For 8 crystals that contain copper, the table gives the c-axis Drude plasma energies. These values come from calculations with PBEsol, carried out in VASP 6.6.1. Unlike the other columns, the mean atomic mass needs no calculation beyond the chemical formula.

<table>
<tr><th>crystal</th><th>mean atomic mass (u)</th><th>c-axis Drude plasma energy (eV)</th></tr>
<tr><td>CuS (NiAs type)</td><td>47.8</td><td>7.3</td></tr>
<tr><td>Al3CoCu2 (P4/mmm)</td><td>44.5</td><td>5.3</td></tr>
<tr><td>CoCuPdSn (P3m1)</td><td>86.9</td><td>1.9</td></tr>
<tr><td>Nb2CuRu (P4/mmm)</td><td>87.6</td><td>3.6</td></tr>
<tr><td>NiCuRu (I4mm)</td><td>74.4</td><td>4.7</td></tr>
<tr><td>Al2Cu2Ag (R3m)</td><td>57.8</td><td>7.0</td></tr>
<tr><td>NiCu (P-3m1)</td><td>61.1</td><td>4.8</td></tr>
<tr><td>NiCuSn (I4mm)</td><td>80.3</td><td>6.4</td></tr>
</table>

No crystal in the table exceeds CuS in c-axis Drude plasma energy, which reaches 7.3 eV there, and none falls below CoCuPdSn, at 1.9 eV. If we compare the mean atomic mass with the c-axis Drude plasma energy, the one generally rises as the other falls, though not in every case. The tendency does not always hold. For Al2Cu2Ag the mean atomic mass is 57.8 u, for Al3CoCu2 it is 44.5 u. The c-axis Drude plasma energy of Al2Cu2Ag is 7.0 eV, which is higher than the 5.3 eV of Al3CoCu2.